The table below gives the densities of states near the Fermi level of 7 crystals that contain platinum, calculated with r2SCAN in GPAW 26.7.0. The mean atomic mass is not a calculated result but follows directly from the chemical formula.

```
crystal       structure  mean atomic mass (u)  DOS within 0.2 eV of the Fermi level (states/eV per atom)
Tl4Pt             Im-3m                202.52                                                       0.63
TaPt3              Pmmn                191.55                                                       0.50
YPt                Pnma                141.99                                                       0.58
Pd3Pt2IrGe3          Pm                124.39                                                       0.28
Nb6AuPt            Pm-3                118.69                                                       1.15
PtRu9             P-6m2                110.47                                                       0.85
Ni2PdPtSiGe3         Pm                 83.11                                                       0.31
```

There is no evident trend linking the mean atomic mass to the density of states near the Fermi level across these entries. The density of states near the Fermi level ranges from 0.28 states/eV per atom for Pd3Pt2IrGe3 up to 1.15 states/eV per atom for Nb6AuPt.